Calculated elastic constant C11, bulk modulus and lattice parameter a of crystals of space group P-6m2 that contain selenium

Values of elastic constant C11, bulk modulus and lattice parameter a are given for 7 crystals of space group P-6m2 that contain selenium. They were obtained from rev-vdW-DF2 calculations run in VASP.

| crystal | C11 (GPa) | bulk modulus (GPa) | a (Å) |
|---|---|---|---|
| WSnSe4 | 111.1 | 38.1 | 3.5084 |
| WMo3Te6Se2 | 139.3 | 42.1 | 3.4762 |
| MoTeSe | 151.4 | 45.3 | 3.4155 |
| WMoTe2Se2 | 157.4 | 45.6 | 3.4183 |
| CrMoSe4 | 169.7 | 48.1 | 3.2533 |
| CrWSe4 | 178.8 | 49.1 | 3.2543 |
| WMoSe2S2 | 209.1 | 54.3 | 3.2313 |

Of the crystals listed, WMoSe2S2 has the highest elastic constant C11 (209.1 GPa) and WSnSe4 the lowest (111.1 GPa). Sorting the table by elastic constant C11 or by bulk modulus yields identical orders.